**Crystals that contain palladium: minimum optical phonon frequency and volume per atom**

Calculated values of minimum optical phonon frequency and volume per atom are reported here for 11 crystals that contain palladium. All calculations used EAM as implemented in LAMMPS 22 Jul 2025.

| crystal | structure | min. optical phonon at Γ (cm⁻¹) | volume per atom (Å³) |
|---|---|---|---|
| TiCo2Pd | P4mm | 126.6 | 13.71 |
| Ag3Pd | I4/mmm | 117.8 | 16.34 |
| AgAuPd2 | Heusler | 112.7 | 16.01 |
| FePd | R-3m | 106.4 | 13.28 |
| Fe5Co4Pd | P4/m | 102.1 | 11.68 |
| Fe3CoNi7Pd | Pmm2 | 96.1 | 11.50 |
| Au3Pd | I4/mmm | 85.9 | 16.40 |
| Co2NiPdPt2 | C2/m | 81.6 | 12.86 |
| Pd5Pt3 | Cmm2 | 80.6 | 14.67 |
| PdPt2 | P-3m1 | 65.5 | 14.86 |
| Fe3Pd | P-3m1 | 19.4 | 12.78 |

Minimum optical phonon frequency and volume per atom show no consistent connection in these data.